Here are 18 films that contain sulfur. Their surface energy and mean nearest-neighbour distance were calculated with Stillinger-Weber in LAMMPS 22 Jul 2025.

| crystal | crystal structure | film | surface energy (J/m²) | mean nearest-neighbour distance (Å) |
|---|---|---|---|---|
| Cd2TeS(11-20) | R3m | 8.9 Å | 0.658 | 2.598 |
| Cd5TeSe2S2(100) | Imm2 | 8.6 Å | 0.758 | 2.584 |
| Cd2HgSe2S(100) | Imm2 | 8.5 Å | 0.733 | 2.575 |
| Cd3Se2S(010) | Cmc2_1 | 11.0 Å | 0.713 | 2.560 |
| CdHgSeS(11-20) | R3m | 8.6 Å | 0.704 | 2.559 |
| Cd2HgSeS2(11-20) | P3m1 | 8.4 Å | 0.779 | 2.542 |
| HgS(110) | zinc blende | 8.4 Å | 0.662 | 2.537 |
| CdHg4S5(100) | Imm2 | 8.3 Å | 0.713 | 2.533 |
| CdHgS2(11-20) | R3m | 8.4 Å | 0.790 | 2.529 |
| CdS(110) | zinc blende | 12.5 Å | 0.919 | 2.526 |
| ZnCd2SeS2(010) | Imm2 | 8.3 Å | 0.928 | 2.470 |
| Zn6TeSe3S2(100) | C2 | 6.0 Å | 1.004 | 2.411 |
| Zn2CdSeS2(100) | I-4m2 | 9.9 Å | 0.995 | 2.409 |
| Zn3Se2S(100) | Cmc2_1 | 11.7 Å | 0.975 | 2.392 |
| Zn2SeS(010) | Pmc2_1 | 20.5 Å | 0.857 | 2.385 |
| CdZnS2(11-20) | P3m1 | 7.9 Å | 1.012 | 2.385 |
| Zn5Se2S3(11-20) | R3m | 7.7 Å | 1.067 | 2.369 |
| ZnS(10-10) | wurtzite | 13.3 Å | 1.034 | 2.340 |

The mean nearest-neighbour distance and the surface energy tend to move in opposite directions: larger mean nearest-neighbour distance, lower surface energy. Cd5TeSe2S2(100) and HgS(110) go against this: Cd5TeSe2S2(100) has the larger mean nearest-neighbour distance (2.584 Å vs 2.537 Å), yet its surface energy is higher (0.758 J/m² vs 0.662 J/m²). CdHg4S5(100) and CdS(110) have nearly the same mean nearest-neighbour distance (2.533 Å, 2.526 Å) but clearly different surface energy: 0.713 J/m² vs 0.919 J/m².